Calculated surface energy and band gap for films that contain indium

This table holds calculated surface energy and band gap for 20 films that contain indium. The method was PBE, run in GPAW 26.7.0.

```json
[
  {"crystal": "AlInPt(110)", "crystal structure": "half-Heusler", "film": "6.6 Å", "surface energy (J/m²)": 0.96, "band gap (eV)": 0.000},
  {"crystal": "InPdSn(11-20)", "crystal structure": "P3m1", "film": "3.4 Å", "surface energy (J/m²)": 0.62, "band gap (eV)": 0.000},
  {"crystal": "InAgAu3(11-20)", "crystal structure": "P3m1", "film": "9.2 Å", "surface energy (J/m²)": 0.62, "band gap (eV)": 0.000},
  {"crystal": "Al3In(110)", "crystal structure": "Pmmm", "film": "4.8 Å", "surface energy (J/m²)": 0.61, "band gap (eV)": 0.000},
  {"crystal": "InAg3(111)", "crystal structure": "Cu3Au type", "film": "7.3 Å", "surface energy (J/m²)": 0.61, "band gap (eV)": 0.000},
  {"crystal": "In5As2P3(100)", "crystal structure": "Imm2", "film": "6.4 Å", "surface energy (J/m²)": 0.57, "band gap (eV)": 0.638},
  {"crystal": "InP(10-10)", "crystal structure": "NiAs type", "film": "6.7 Å", "surface energy (J/m²)": 0.55, "band gap (eV)": 0.000},
  {"crystal": "In3AsP2(11-20)", "crystal structure": "P3m1", "film": "8.5 Å", "surface energy (J/m²)": 0.52, "band gap (eV)": 1.071},
  {"crystal": "GaInAs2(11-20)", "crystal structure": "R3m", "film": "6.3 Å", "surface energy (J/m²)": 0.50, "band gap (eV)": 0.457},
  {"crystal": "CaAl2InAs(11-20)", "crystal structure": "P3m1", "film": "6.6 Å", "surface energy (J/m²)": 0.44, "band gap (eV)": 0.000},
  {"crystal": "InAg(11-20)", "crystal structure": "WC type", "film": "6.5 Å", "surface energy (J/m²)": 0.44, "band gap (eV)": 0.000},
  {"crystal": "Ga4InAs5(100)", "crystal structure": "Imm2", "film": "4.1 Å", "surface energy (J/m²)": 0.42, "band gap (eV)": 1.518},
  {"crystal": "InAs(11-20)", "crystal structure": "wurtzite", "film": "8.7 Å", "surface energy (J/m²)": 0.39, "band gap (eV)": 1.005},
  {"crystal": "KIn4(100)", "crystal structure": "I4/mmm", "film": "4.9 Å", "surface energy (J/m²)": 0.38, "band gap (eV)": 0.000},
  {"crystal": "AlIn2SbAs2(11-20)", "crystal structure": "P3m1", "film": "8.7 Å", "surface energy (J/m²)": 0.37, "band gap (eV)": 0.978},
  {"crystal": "InSb(11-20)", "crystal structure": "wurtzite", "film": "7.0 Å", "surface energy (J/m²)": 0.33, "band gap (eV)": 0.752},
  {"crystal": "CuInS2(11-20)", "crystal structure": "P3m1", "film": "7.9 Å", "surface energy (J/m²)": 0.28, "band gap (eV)": 0.360},
  {"crystal": "NaInF4(11-20)", "crystal structure": "R-3m", "film": "5.8 Å", "surface energy (J/m²)": 0.20, "band gap (eV)": 4.487},
  {"crystal": "In3SbAsN(11-20)", "crystal structure": "P3m1", "film": "4.2 Å", "surface energy (J/m²)": 0.14, "band gap (eV)": 1.256},
  {"crystal": "InAuTe2(11-20)", "crystal structure": "R3m", "film": "4.6 Å", "surface energy (J/m²)": 0.09, "band gap (eV)": 1.506}
]
```

Compare the surface energy with the band gap. In most cases the crystal whose surface energy is higher has the smaller band gap. Compare In5As2P3(100) and KIn4(100). In5As2P3(100) has the higher surface energy, 0.57 J/m² against 0.38 J/m². But its band gap, 0.638 eV, is larger than the 0.000 eV of KIn4(100). The highest surface energy belongs to AlInPt(110), with 0.96 J/m². The lowest surface energy belongs to InAuTe2(11-20), with 0.09 J/m². 3 crystals in the table contain antimony. Their mean surface energy is 0.28 J/m². The rest average 0.48 J/m².